This table gathers maximum atomic spin moment and density of states near the Fermi level for 6 point defects in crystals that contain tellurium. All of them came from LDA calculations run in VASP. The calculations started from structures that had already been relaxed with PBE+D3(BJ).

```
crystal   crystal structure                       defect  max. spin moment of an atom (μB)  DOS within 0.4 eV of the Fermi level (states/eV per atom)
VWTe2S2                P3m1                     12.5% Br                             0.329                                                      0.510
TiWTe2S2              P-6m2                     12.5% Cl                             0.001                                                      0.481
V2TeSeS2               P3m1                       25% In                             0.581                                                      0.722
VMoTe2S2               P3m1  V vacancy, cell of 23 atoms                             0.001                                                      0.353
HfTe2             CdI2 type    V-doped, cell of 27 atoms                             0.001                                                      0.419
VMoTeS3                P3m1   In-doped, cell of 24 atoms                             0.009                                                      0.626
```

The density of states near the Fermi level ranged from 0.353 states/eV per atom for the V vacancy in VMoTe2S2 to 0.722 states/eV per atom for V2TeSeS2 with 25% In. Where the density of states near the Fermi level was higher, the maximum atomic spin moment was usually larger too. Not every pair followed this tendency. In-doped VMoTeS3 had the higher density of states near the Fermi level (0.626 states/eV per atom against 0.510 states/eV per atom for VWTe2S2 with 12.5% Br), yet its maximum atomic spin moment was smaller: 0.009 μB against 0.329 μB.